## Lattice parameter a, density and formation energy in a set of crystals with the zinc-blende structure

Below are lattice parameter a, density and formation energy for 14 crystals with the zinc-blende structure. They come from calculations with LDA, carried out in GPAW. The mean atomic mass needs no calculation, since it follows from the formula of each crystal.

```
crystal  mean atomic mass (u)  a (Å)  density (g/cm³)  formation energy (eV/atom)
LiO                      11.5  4.345             1.86                      -0.845
LiF                      13.0  4.272             2.21                      -3.062
HS                       16.5  4.312             2.74                       0.510
NaF                      21.0  4.975             2.27                      -2.732
VN                       32.5  4.346             5.26                      -1.153
CuS                      47.8  5.082             4.84                      -0.307
MoN                      55.0  4.561             7.70                      -0.425
TiGe                     60.2  5.691             4.34                       0.483
ZnSe                     72.2  5.561             5.58                      -0.672
SnS                      75.4  6.335             3.94                      -0.159
GaSb                     95.7  6.049             5.75                      -0.139
GaTe                     98.7  6.407             4.98                       0.039
WN                       98.9  4.581            13.67                      -0.176
TaSi                    104.5  5.667             7.63                       1.139
```

Of all entries, GaTe shows the largest lattice parameter a (6.407 Å) and LiF the smallest (4.272 Å). Crystals with a higher mean atomic mass tend to have a larger lattice parameter a as well, though not in every case. WN and TiGe go against this tendency. WN has the higher mean atomic mass (98.9 u against 60.2 u), yet its lattice parameter a is smaller (4.581 Å against 5.691 Å). For the 3 entries that contain nitrogen, the mean lattice parameter a is 4.496 Å. The remaining entries give 5.336 Å. A pair close in mean atomic mass but not in lattice parameter a is GaTe and WN: mean atomic mass 98.7 u and 98.9 u, lattice parameter a 6.407 Å and 4.581 Å.